Listed are 10 antimony-doped crystals with their substitution energy, change in volume per atom and distance to the site's neighbours, all computed at the PBEsol level in the unnamed code.

```
crystal      crystal structure                      defect  substitution energy (eV)  change in volume (%)  mean distance to neighbours (Å)
Hf3N4                    I-43d  Sb-doped, cell of 28 atoms                       7.1                   1.7                           2.3743
CoSi                     P2_13  Sb-doped, cell of 32 atoms                       6.7                   5.0                           2.6579
Zn5TeSe2S2                Imm2  Sb-doped, cell of 30 atoms                       2.6                   1.5                           2.5430
In2S3                     R-3c  Sb-doped, cell of 40 atoms                       2.6                   2.2                           2.8382
Ru4Si3Ge                    R3  Sb-doped, cell of 32 atoms                       2.1                   2.2                           2.8076
Bi2TeO2                 I4/mmm  Sb-doped, cell of 25 atoms                       1.4                   0.7                           3.7217
HgZnTe2                  I-42d  Sb-doped, cell of 32 atoms                       1.1                  −0.3                           2.6489
Ca3Zn2Cu2P4              P-3m1  Sb-doped, cell of 33 atoms                       1.0                   2.7                           2.4918
GaIn3As4                   R3m  Sb-doped, cell of 32 atoms                       0.6                   1.5                           2.6985
NbCr2              cubic Laves  Sb-doped, cell of 24 atoms                       0.0                   2.6                           2.5940
```

Sb-doped Bi2TeO2 has the largest distance to the site's neighbours in the table (3.7217 Å), Sb-doped Hf3N4 the smallest distance to the site's neighbours (2.3743 Å). The change in volume per atom and the distance to the site's neighbours show no clear relation in this table. Averaged over the 3 crystals that contain tellurium, the distance to the site's neighbours is 2.9712 Å. Over the others it is 2.6375 Å. Each defect is neutral, and its energy is for exchange of atoms with the pure elements.